Table of effective hole mass and band gap for crystals that contain silicon

The table below lists the effective hole mass and band gap of 6 crystals that contain silicon, calculated with LDA in GPAW.

| crystal | structure | hole mass (mₑ) | band gap (eV) |
|---|---|---|---|
| Zr3Si5C8 | P-4 | 0.677 | 0.3 |
| SiGe | wurtzite | 0.173 | 0.3 |
| Y2Ni2SiTe | R3m | 0.361 | 0.4 |
| SiS2 | P6_222 | 0.894 | 2.0 |
| Ca2MgCdSi4O12 | C2 | 2.436 | 4.3 |
| Si3N4 | P31c | 1.358 | 4.6 |

Taken as a whole, the table shows a tendency for the effective hole mass to be larger in crystals whose band gap is larger. Not every pair follows the pattern. For Y2Ni2SiTe and Zr3Si5C8, the band gaps are 0.4 eV and 0.3 eV, so Y2Ni2SiTe has the larger band gap, yet the effective hole masses are 0.361 mₑ and 0.677 mₑ, and the effective hole mass of Y2Ni2SiTe is the smaller one.